This table contains electron affinity, surface energy, ionisation energy and band gap of 11 films with (11-20) faces. The values come from PBE+D4 calculations run in CP2K 2026.2.

| crystal | crystal structure | film | electron affinity (eV) | surface energy (J/m²) | ionisation energy (eV) | band gap (eV) |
|---|---|---|---|---|---|---|
| KBrO3(11-20) | R3m | 8.9 Å | 2.7 | 0.24 | 6.5 | 3.787 |
| ZnCdTe2(11-20) | P3m1 | 9.0 Å | 3.5 | 0.32 | 5.4 | 1.899 |
| GaInSbN(11-20) | P3m1 | 7.8 Å | 4.3 | 0.39 | 4.5 | 0.200 |
| CdSe(11-20) | wurtzite | 10.8 Å | 4.4 | 0.41 | 5.8 | 1.440 |
| Cd2HgSeS2(11-20) | P3m1 | 6.3 Å | 4.2 | 0.47 | 5.6 | 1.366 |
| CaCdF4(11-20) | R-3m | 3.8 Å | 3.3 | 0.61 | 7.5 | 4.165 |
| Li4SeS(11-20) | R-3m | 6.2 Å | 2.4 | 0.63 | 5.3 | 2.908 |
| AlGaInAs3(11-20) | P3m1 | 8.2 Å | 3.9 | 0.75 | 5.1 | 1.124 |
| MgO(11-20) | P6_3/mmc | 5.2 Å | 2.3 | 1.33 | 5.1 | 2.859 |
| B2SbAs(11-20) | R3m | 7.0 Å | 4.5 | 1.50 | 4.9 | 0.401 |
| BP(11-20) | wurtzite | 4.8 Å | 5.6 | 2.20 | 5.9 | 0.273 |

Of all entries, BP(11-20) shows the largest electron affinity (5.6 eV) and MgO(11-20) the smallest (2.3 eV). A larger band gap mostly goes with a smaller electron affinity in this table. The tendency does not hold for CaCdF4(11-20) compared with MgO(11-20). With band gap values of 4.165 eV and 2.859 eV, their electron affinities are 3.3 eV and 2.3 eV, so the electron affinity of CaCdF4(11-20) is larger. A second exception is CdSe(11-20) against AlGaInAs3(11-20): the band gap of CdSe(11-20) is larger (1.440 eV against 1.124 eV), yet its electron affinity is larger (4.4 eV against 3.9 eV).